## Tin-doped crystals: calculated distance to the site's neighbours, change in volume per atom and substitution energy

Below are 14 tin-doped crystals. For each one, unnamed-code calculations at the PBE+D3(BJ) level give the distance to the site's neighbours, change in volume per atom and substitution energy shown.

| crystal | crystal structure | defect | mean distance to neighbours (Å) | change in volume (%) | substitution energy (eV) |
|---|---|---|---|---|---|
| WTeSe | P6_3mc | Sn-doped, −1.5% biaxial strain in the (0001) plane, cell of 24 atoms | 2.81 | 1.737 | 3.42 |
| ZrHf2Te3Se3 | P3m1 | Sn-doped, cell of 36 atoms | 2.85 | 1.720 | 2.89 |
| NbW3Te8 | Pm | Sn-doped, cell of 48 atoms | 2.97 | 1.328 | 2.81 |
| SiS2 | Ibam | Sn-doped, cell of 48 atoms | 2.40 | 1.329 | 1.39 |
| GaIn2Se3 | P1 | Sn-doped, cell of 36 atoms | 2.75 | 1.379 | 1.24 |
| Ga3InSe2S2 | P3m1 | Sn-doped, cell of 32 atoms | 2.62 | 0.544 | 1.23 |
| GaIn3S4 | P3m1 | Sn-doped, cell of 32 atoms | 2.63 | -0.014 | 1.22 |
| InSe | R3m | Sn-doped, cell of 28 atoms | 2.79 | 0.726 | 1.06 |
| Ga3InSe3S | P3m1 | Sn-doped, cell of 32 atoms | 2.69 | 0.507 | 0.98 |
| Bi2SO5 | Aem2 | Sn-doped, cell of 32 atoms | 2.56 | 0.185 | 0.69 |
| Bi8TeSe3 | P3m1 | Sn-doped, cell of 48 atoms | 3.20 | -0.564 | 0.24 |
| Bi3SbTe3Se3 | Cm | Sn-doped, cell of 30 atoms | 3.02 | -0.764 | 0.12 |
| BiSbTe2Se | P1 | Sn-doped, cell of 30 atoms | 2.99 | -1.192 | 0.09 |
| PdBi2 | I4/mmm | Sn-doped, −1.2% biaxial strain in the (001) plane, cell of 27 atoms | 3.32 | -0.573 | -0.21 |

The change in volume per atom ranges from -1.192 % for Sn-doped BiSbTe2Se up to 1.737 % for Sn-doped WTeSe. Sort the table by substitution energy, and the change in volume per atom mostly increases along with it.

Compare Sn-doped NbW3Te8 and Sn-doped GaIn2Se3: the substitution energy is 2.81 eV for Sn-doped NbW3Te8 and 1.24 eV for Sn-doped GaIn2Se3, while the change in volume per atom is 1.328 % and 1.379 %. So Sn-doped NbW3Te8 has the higher substitution energy but a smaller change in volume per atom. A similar substitution energy does not guarantee a similar change in volume per atom: Sn-doped GaIn2Se3 and Sn-doped GaIn3S4 have 1.24 eV and 1.22 eV, but 1.379 % and -0.014 %. Split the table into the 5 crystals that contain bismuth and the rest. The mean change in volume per atom is -0.582 % in the first group and 1.028 % in the second.

The defect energies assume neutral defects and atoms exchanged with the pure elements.